Calculated with optB88-vdW in SIESTA, the band gap and effective hole mass of 16 crystals that contain aluminium are collected in the table below. Before these calculations, all structures were relaxed using PBEsol. Mean atomic mass in the table comes from the chemical formula, not from the calculations.

| crystal | structure | band gap (eV) | mean atomic mass (u) | hole mass (mₑ) |
|---|---|---|---|---|
| Al4As3P | R3m | 1.517 | 45.46 | 0.274 |
| AlGaIn2O6 | R3 | 2.234 | 42.23 | 1.721 |
| AlGa4As4P | R3m | 0.871 | 63.65 | 0.129 |
| Al3Ga3As4P2 | P3m1 | 1.098 | 54.31 | 0.199 |
| Al3As2P | Cc | 1.576 | 43.63 | 0.288 |
| AlGaAsP | Pm | 1.312 | 50.65 | 0.225 |
| Sc3AlN4 | I4/mmm | 0.382 | 27.23 | 0.333 |
| Al3GaIn2P6 | P-4m2 | 1.624 | 47.18 | 0.269 |
| Al6As5P | Cm | 1.585 | 47.29 | 0.268 |
| Al6AsP5 | Cm | 1.583 | 32.64 | 0.336 |
| Al2GaN3 | P3m1 | 3.137 | 27.62 | 0.710 |
| AlGa3In2N6 | P31m | 1.399 | 45.82 | 0.398 |
| Al2GaIn2P5 | Cm | 1.636 | 50.82 | 0.266 |
| Mg2AlIn3O8 | R-3m | 2.213 | 39.15 | 1.351 |
| Y2ScAl2GaN6 | C2 | 1.097 | 35.87 | 0.422 |
| AlGaIn2O6 | P-6m2 | 1.824 | 42.23 | 1.803 |

- The largest effective hole mass in the table belongs to AlGaIn2O6 (P-6m2) (1.803 mₑ), the smallest to AlGa4As4P (0.129 mₑ).
- By and large, mean atomic mass decreases as effective hole mass increases across these crystals.
- Compare AlGaIn2O6 (R3) with Sc3AlN4. The effective hole mass of AlGaIn2O6 (R3) is larger (1.721 mₑ against 0.333 mₑ), yet its mean atomic mass (42.23 u) is higher than that of Sc3AlN4 (27.23 u).
- The 3 crystals that contain oxygen have a mean effective hole mass of 1.625 mₑ. The others average 0.317 mₑ.